Results for crystals of space group R-3c that contain oxygen: effective electron mass, mean nearest-neighbour distance and band gap

The table below lists the effective electron mass, mean nearest-neighbour distance and band gap of 9 crystals of space group R-3c that contain oxygen. I calculated all values with PBE in VASP.

```
crystal    electron mass (mₑ)  mean nearest-neighbour distance (Å)  band gap (eV)
Rb3CuO2                 0.665                                2.371          1.430
Rb3AgO2                 0.660                                2.454          1.739
NaSr3BiO6               0.448                                2.273          1.756
Cs6I4O                  0.354                                3.306          1.872
Rb3AuO2                 1.060                                2.459          1.923
Na3AuO2                 0.961                                2.192          2.179
Li3AuO2                 0.943                                1.958          3.150
YBO3                    0.764                                1.863          3.316
LuYO3                   0.463                                2.172          3.626
```

The band gap is largest for LuYO3, with 3.626 eV, and smallest for Rb3CuO2, with 1.430 eV. The mean nearest-neighbour distance and the band gap tend to move in opposite directions: where the mean nearest-neighbour distance is larger, the band gap is mostly smaller. The tendency does not hold for Cs6I4O and Rb3CuO2: although the mean nearest-neighbour distance of Cs6I4O (3.306 Å) is larger than that of Rb3CuO2 (2.371 Å), the band gap of Cs6I4O (1.872 eV) is larger than that of Rb3CuO2 (1.430 eV).